### Films that contain nickel: density of states near the Fermi level, work function and surface energy

Table 1 lists the density of states near the Fermi level, work function and surface energy of 8 films that contain nickel, calculated at the r2SCAN level with VASP.

| crystal | crystal structure | film | DOS within 0.2 eV of the Fermi level (states/eV per atom) | work function (eV) | surface energy (J/m²) |
|---|---|---|---|---|---|
| NiPdGe2(010) | P2_1/m | 5.3 Å | 0.398 | 4.48 | 1.3 |
| NiMo2(101) | I4/mcm | 5.5 Å | 1.004 | 4.53 | 2.9 |
| Ti2CoNi2Si4(11-20) | P3m1 | 3.8 Å | 0.682 | 4.31 | 2.1 |
| VNi2(100) | Immm | 3.7 Å | 1.471 | 4.49 | 2.8 |
| LaNiSi2(001) | Cmcm | 8.2 Å | 0.543 | 3.79 | 1.4 |
| Al2CoNi(100) | P2_1 | 9.1 Å | 0.531 | 4.61 | 2.0 |
| NiSe(10-10) | NiAs type | 15.8 Å | 0.632 | 5.21 | 0.5 |
| GaNi7P2(100) | I4/mmm | 3.6 Å | 0.841 | 4.75 | 1.9 |

Across the table, surface energy and density of states near the Fermi level broadly rise together. Exceptions do occur. Al2CoNi(100) has a higher surface energy than NiSe(10-10) (2.0 J/m² against 0.5 J/m²), yet its density of states near the Fermi level is lower (0.531 states/eV per atom against 0.632 states/eV per atom). Among the crystals listed, the highest density of states near the Fermi level is found for VNi2(100), at 1.471 states/eV per atom, while NiPdGe2(010) has the lowest, at 0.398 states/eV per atom.